Calculated lattice parameter a and density of crystals of space group I-42m that contain oxygen

Below are calculated values for 10 crystals of space group I-42m that contain oxygen. The table gives the lattice parameter a and density, computed with PET-MAD-S 1.6 in UPET 0.3.1. The calculations do not give the mean atomic mass. It is derived from the formula of each crystal.

| crystal | a (Å) | mean atomic mass (u) | density (g/cm³) |
|---|---|---|---|
| HfSn3O8 | 5.046 | 55 | 8.07 |
| GeSn3O8 | 4.947 | 46 | 7.09 |
| Zr3TiO8 | 5.040 | 37 | 5.62 |
| NaLaTi2O6 | 5.420 | 35 | 5.11 |
| BaCaTi2O6 | 5.522 | 37 | 5.09 |
| RbScTi2O6 | 5.372 | 32 | 4.74 |
| ZrHf3O8 | 5.066 | 63 | 9.36 |
| Cs3VO4 | 6.009 | 64 | 4.15 |
| SrAl2SnO6 | 5.288 | 36 | 5.74 |
| Zr3GeO8 | 5.016 | 40 | 5.97 |

The lattice parameter a ranges from 4.947 Å for GeSn3O8 to 6.009 Å for Cs3VO4. Crystals with a higher density mostly have a smaller lattice parameter a. An exception to the trend: ZrHf3O8 has a higher density than Zr3GeO8 (9.36 g/cm³ against 5.97 g/cm³), but a larger lattice parameter a (5.066 Å against 5.016 Å). Of the crystals in the table, 3 contain zirconium. They average 5.041 Å in lattice parameter a. The remaining crystals average 5.372 Å.